Computed distance to the site's neighbours and change in volume per atom of point defects in crystals that contain sulfur

Gathered in the table are 15 point defects in crystals that contain sulfur, together with their distance to the site's neighbours and change in volume per atom as calculated with VASP using PBE+D3(BJ).

| crystal | crystal structure | defect | mean distance to neighbours (Å) | change in volume (%) |
|---|---|---|---|---|
| Pt5Te2Se3S5 | Cm | 10% Bi | 2.8475 | 5.4 |
| WSeS | P-6m2 | Bi-doped, cell of 36 atoms | 2.8850 | 2.3 |
| HfSeS | P3m1 | 25% Bi | 3.0438 | 2.2 |
| WMoSeS3 | P3m1 | I-doped, cell of 24 atoms | 2.7726 | 1.8 |
| Al2SeS | P-6m2 | Sb-doped, −2.25% biaxial strain in the (0001) plane, cell of 32 atoms | 2.6712 | 1.7 |
| Sn2TeSeS2 | P3m1 | 12.5% Bi, −0.75% biaxial strain in the (0001) plane | 2.9408 | 1.3 |
| Sn3SeS5 | P3m1 | 5% Sb | 2.9785 | 1.3 |
| WMoTe2S2 | P3m1 | 16.7% In | 2.9295 | 1.1 |
| HfSn3S8 | P2/m | 6.25% As | 2.7437 | 0.7 |
| Pt3SnSe2S6 | P3m1 | Sb-doped, cell of 36 atoms | 2.5998 | 0.2 |
| WS2 | R3m | 8.33% V | 2.3518 | −1.2 |
| PtSn2Se2S4 | P3m1 | As-doped, cell of 36 atoms | 2.4793 | −1.2 |
| NbMoSe2S2 | P3m1 | As-doped, −0.8% biaxial strain in the (0001) plane, cell of 24 atoms | 2.5469 | −1.2 |
| WTeS | P-3m1 | As-doped, −2.25% biaxial strain in the (0001) plane, cell of 24 atoms | 2.5700 | −1.5 |
| WMo3Se5S3 | P3m1 | 16.7% N | 2.0675 | −2.3 |

On the whole, the change in volume per atom and the distance to the site's neighbours rise together: where the change in volume per atom is larger, the distance to the site's neighbours is usually larger too. A counterexample is provided by Pt5Te2Se3S5 with 10% Bi, whose change in volume per atom is larger than that of Sn3SeS5 with 5% Sb (5.4 % against 1.3 %) while its distance to the site's neighbours is smaller (2.8475 Å against 2.9785 Å). Of the crystals in the table, HfSeS with 25% Bi has the largest distance to the site's neighbours, at 3.0438 Å, while WMo3Se5S3 with 16.7% N has the smallest, at 2.0675 Å.